Calculations with PBE in Quantum ESPRESSO give the surface energy and band gap for each of the 12 films with (110) faces that contain tellurium in the table.

```
crystal        crystal structure    film  surface energy (J/m²)  band gap (eV)
MgZnTe2(110)              Pmc2_1  11.6 Å                  0.235            2.0
MgTe(110)            zinc blende  20.7 Å                  0.314            2.4
SrTe(110)              rock salt  11.9 Å                  0.579            1.4
CoTe2(110)                  Pa-3   4.4 Å                  0.564            0.0
Li2GaPTe(110)             P4/mmm  10.2 Å                  0.237            0.0
ZrGeTe4(110)              Cmc2_1  11.5 Å                  0.506            0.5
ScCoTe(110)         half-Heusler   4.3 Å                  1.097            0.2
HfSiTe4(110)              Cmc2_1   3.8 Å                  0.294            1.4
In2TeSe(110)              P4/mmm  15.3 Å                  0.180            0.0
Sn4PbTe5(110)             I4/mmm   9.7 Å                  0.161            0.4
HgTe(110)            zinc blende   7.1 Å                  0.128            0.7
NbTe4(110)                P4/mcc   9.4 Å                  0.136            0.0
```

MgZnTe2(110) and Li2GaPTe(110) have nearly the same surface energy (0.235 J/m² and 0.237 J/m²), but clearly different values of band gap: 2.0 eV and 0.0 eV. No clear connection between the surface energy and the band gap can be read from this table.